Surface energy, work function, mean nearest-neighbour distance and density of states near the Fermi level results for films with (001) faces

All values in this table were calculated with LDA, using VASP 6.6.1. It covers the surface energy, work function, mean nearest-neighbour distance and density of states near the Fermi level of 9 films with (001) faces.

| crystal | crystal structure | film | surface energy (J/m²) | work function (eV) | mean nearest-neighbour distance (Å) | DOS within 0.2 eV of the Fermi level (states/eV per atom) |
|---|---|---|---|---|---|---|
| Ru(001) | fcc | 7.5 Å | 3.5 | 5.296 | 2.5514 | 1.38 |
| Zr2Au(001) | I4/mmm | 5.7 Å | 2.4 | 4.055 | 2.8835 | 1.79 |
| VO2(001) | P4_2/mnm | 6.8 Å | 1.7 | 4.743 | 1.8171 | 0.65 |
| MgAg2(001) | Immm | 17.7 Å | 1.4 | 4.519 | 2.7917 | 0.31 |
| TiN(001) | rock salt | 4.2 Å | 1.8 | 3.050 | 2.0228 | 0.52 |
| Pt(001) | fcc | 7.8 Å | 2.4 | 6.022 | 2.7160 | 1.78 |
| NbC(001) | rock salt | 4.4 Å | 2.0 | 3.726 | 2.1141 | 0.37 |
| W(001) | bcc | 4.7 Å | 4.6 | 4.519 | 2.6515 | 1.82 |
| Cu(001) | fcc | 7.1 Å | 2.0 | 4.968 | 2.4634 | 0.35 |

Crystals with a higher surface energy generally had a higher density of states near the Fermi level as well. Against the tendency, Cu(001) shows a higher surface energy than VO2(001) (2.0 J/m² vs. 1.7 J/m²), while its density of states near the Fermi level is lower (0.35 states/eV per atom vs. 0.65 states/eV per atom). Of all entries, W(001) had the highest surface energy (4.6 J/m²) and MgAg2(001) the lowest (1.4 J/m²).